Surface energy, density of states near the Fermi level and band gap calculated for films that contain aluminium

We calculated the surface energy, density of states near the Fermi level and band gap of 15 films that contain aluminium with PBEsol in VASP. The table gives the values.

| crystal | crystal structure | film | surface energy (J/m²) | DOS within 0.2 eV of the Fermi level (states/eV per atom) | band gap (eV) |
|---|---|---|---|---|---|
| ZnAlIr4B4(110) | C2/m | 11.3 Å | 2.682 | 0.5 | 0.00 |
| AlAuSn2(11-20) | P-3m1 | 9.0 Å | 0.623 | 0.4 | 0.00 |
| AlPt(110) | P4/mmm | 13.5 Å | 1.035 | 0.3 | 0.00 |
| AlNi3(311) | Cu3Au type | 6.4 Å | 2.624 | 1.1 | 0.00 |
| TiNbAlC(10-10) | P-3m1 | 13.3 Å | 2.987 | 0.6 | 0.00 |
| TiAl2(001) | Cmcm | 9.4 Å | 1.863 | 0.8 | 0.00 |
| TiAl2CoNi2(010) | Amm2 | 8.1 Å | 2.001 | 0.8 | 0.00 |
| TiNbAl2Ru(110) | I4mm | 4.3 Å | 1.866 | 0.6 | 0.00 |
| Al3Co(11-20) | R-3m | 5.6 Å | 1.576 | 0.7 | 0.00 |
| Ti2AlSi3(010) | Amm2 | 5.4 Å | 2.381 | 1.0 | 0.00 |
| Al3Cu(010) | C2/m | 5.6 Å | 1.154 | 0.4 | 0.00 |
| Al6Ni(11-20) | R-3m | 7.0 Å | 1.281 | 0.4 | 0.00 |
| ZrAlNi(10-10) | P-62m | 17.7 Å | 2.315 | 0.6 | 0.00 |
| ZrAl2(10-10) | P6_3/mmc | 13.7 Å | 1.837 | 0.5 | 0.00 |
| Al2Cu(010) | Cmmm | 17.4 Å | 1.253 | 0.3 | 0.00 |

The surface energy ranged from 0.623 J/m² for AlAuSn2(11-20) to 2.987 J/m² for TiNbAlC(10-10), so these two crystals had the lowest and the highest surface energy in the set. The surface energy and the density of states near the Fermi level mostly rose together: crystals with a higher surface energy generally showed a higher density of states near the Fermi level. ZnAlIr4B4(110) did not follow this tendency. Its surface energy was higher than that of TiAl2(001) (2.682 J/m² against 1.863 J/m²), yet its density of states near the Fermi level was lower, at 0.5 states/eV per atom against 0.8 states/eV per atom.